We computed volume per atom and maximum atomic spin moment with PBEsol in Quantum ESPRESSO 7.5 for 12 crystals that contain platinum, and the table gives the results.

| crystal | structure | volume per atom (Å³) | max. spin moment of an atom (μB) |
|---|---|---|---|
| CrPtTe2 | P-3m1 | 21.10 | 3.05 |
| MnAgPtGe | F-43m | 15.28 | 3.78 |
| Fe2CoPt5 | P4/mmm | 13.79 | 3.16 |
| NiPdPt | P3m1 | 13.54 | 0.92 |
| Ni3Pd2Pt3 | P4mm | 13.29 | 0.85 |
| FeCoPt2 | I-4m2 | 13.17 | 2.95 |
| Fe2CoNi2Pt3 | Pmmm | 12.57 | 3.03 |
| MnFe3Ni2Pt2 | Pmmm | 12.38 | 3.06 |
| Fe2CoNi3Pt2 | Pmmm | 11.93 | 2.96 |
| MnCoNiPt | Pmmm | 11.87 | 2.83 |
| MnFeNi5Pt | Pmm2 | 11.40 | 3.25 |
| MnFeCo6Ni6Pt2 | I-42m | 11.19 | 2.74 |

Of all entries, MnAgPtGe has the largest maximum atomic spin moment, at 3.78 μB, and Ni3Pd2Pt3 the smallest, at 0.85 μB. For these crystals, the volume per atom does not follow the maximum atomic spin moment in any consistent way. Among the crystals that contain nickel, 8 in number, the mean maximum atomic spin moment is 2.46 μB. For the other crystals it is 3.23 μB.